### Crystals of space group I-4: band gap and effective electron mass

The following table gathers calculated band gap and effective electron mass for 12 crystals of space group I-4. The calculations were performed in Quantum ESPRESSO at the PBE level.

| crystal | band gap (eV) | electron mass (mₑ) |
|---|---|---|
| Zn2WMoO8 | 2.691 | 1.115 |
| Zr2SiPbO8 | 2.001 | 0.847 |
| SiO2 | 5.677 | 0.574 |
| AlPO4 | 5.710 | 0.569 |
| Si5PbN8 | 1.950 | 0.496 |
| TiCu2PbSe4 | 0.444 | 1.903 |
| Zr2HfSiO8 | 4.131 | 3.015 |
| AlGaAg2Te4 | 0.554 | 0.068 |
| GaPO4 | 4.690 | 0.579 |
| MgZnCd2Te4 | 1.095 | 0.094 |
| CaMgWMoO8 | 3.163 | 1.961 |
| CrAgMoBiO8 | 1.410 | 1.747 |

No crystal in the table exceeds Zr2HfSiO8 in effective electron mass (3.015 mₑ), and none falls below AlGaAg2Te4 (0.068 mₑ). Knowing the effective electron mass of a crystal in this set would tell one little about its band gap.